Below are 11 crystals of 5 elements with their mean nearest-neighbour distance, formation energy and band gap, calculated with LAK using VASP.

| crystal | structure | mean nearest-neighbour distance (Å) | formation energy (eV/atom) | band gap (eV) |
|---|---|---|---|---|
| KLaHfTiO6 | F-43m | 2.15 | −3.50 | 2.99 |
| NaLaHfTiO6 | F-43m | 2.14 | −3.47 | 3.05 |
| LiLaHfTiO6 | F-43m | 2.13 | −3.42 | 3.06 |
| BaSrScNbO6 | R3 | 2.17 | −3.42 | 3.37 |
| BaSrZrNbO6 | F-43m | 2.24 | −3.33 | 0.00 |
| BaSrHfPbO6 | F-43m | 2.26 | −2.84 | 2.75 |
| BaTiSnPbO6 | Pm | 2.11 | −2.59 | 2.98 |
| Hf2TiSnPb4O12 | I4mm | 2.09 | −2.59 | 3.04 |
| Ti4NbRuC3N3 | Pm | 2.13 | −0.97 | 0.00 |
| ScZnAlSnN4 | Pm | 2.00 | −0.85 | 1.43 |
| Y3Sc3FeSbP | Pm | 2.84 | −0.50 | 0.00 |

The band gap mostly goes down as the formation energy goes up. Compare LiLaHfTiO6 and KLaHfTiO6. The formation energy is −3.42 eV/atom for LiLaHfTiO6 and −3.50 eV/atom for KLaHfTiO6, so LiLaHfTiO6 has the higher formation energy. Still, its band gap of 3.06 eV is larger than the 2.99 eV of KLaHfTiO6. Here is a further case. BaSrZrNbO6 has a formation energy of −3.33 eV/atom and a band gap of 0.00 eV. BaTiSnPbO6 has a higher formation energy of −2.59 eV/atom, yet its band gap is larger, at 2.98 eV. Going down the group, the band gap falls at each step: LiLaHfTiO6 3.06 eV, NaLaHfTiO6 3.05 eV, KLaHfTiO6 2.99 eV.